Crystals that contain zinc and their volume per atom and density

For 14 crystals that contain zinc, we compute the volume per atom and density with PBEsol, using VASP, and collect the results in the table below. Unlike the other columns, the mean atomic mass is not a calculated result but follows from the formula.

| crystal | mean atomic mass (u) | volume per atom (Å³) | density (g/cm³) |
|---|---|---|---|
| YZn2Cu (Heusler) | 70.8 | 16.538 | 7.11 |
| ZnO (R3m) | 40.7 | 11.856 | 5.70 |
| MgZn6HgS8 (P3m1) | 54.6 | 20.338 | 4.46 |
| Mg5ZnAl2 (Amm2) | 30.1 | 19.369 | 2.58 |
| Zn2Pb3Se2S3 (Cm) | 100.6 | 26.258 | 6.37 |
| Zn4Se3S (P-6m2) | 66.3 | 21.891 | 5.03 |
| Zn8Se5S3 (R3m) | 63.4 | 21.191 | 4.97 |
| Zn7HgTe2S6 (P3m1) | 69.1 | 22.072 | 5.20 |
| ZnPbS2 (Pmmn) | 84.2 | 20.791 | 6.72 |
| Hf4ZnAu (C2/m) | 162.7 | 19.380 | 13.94 |
| Li2ZnGe (F-43m) | 38.0 | 14.006 | 4.50 |
| Li4ZnGaAg2 (R3m) | 47.3 | 14.799 | 5.31 |
| ZnGeP2 (P-4m2) | 50.0 | 19.678 | 4.22 |
| LiZnPO4 (Pnma) | 23.9 | 10.080 | 3.94 |

Crystals with a higher density tend to have a higher mean atomic mass as well. The trend breaks for ZnO and Zn8Se5S3. Although the density of ZnO is higher (5.70 g/cm³, compared with 4.97 g/cm³ for Zn8Se5S3), the mean atomic mass of ZnO is lower (40.7 u, compared with 63.4 u).

The volume per atom explains the result. It is 21.191 Å³ for Zn8Se5S3 and 11.856 Å³ for ZnO. Density is mean atomic mass divided by this volume, so the roomier structure of Zn8Se5S3 makes it the less dense crystal despite its heavier atoms. Of all the crystals here, Hf4ZnAu shows the highest density, at 13.94 g/cm³, while Mg5ZnAl2 shows the lowest density, at 2.58 g/cm³.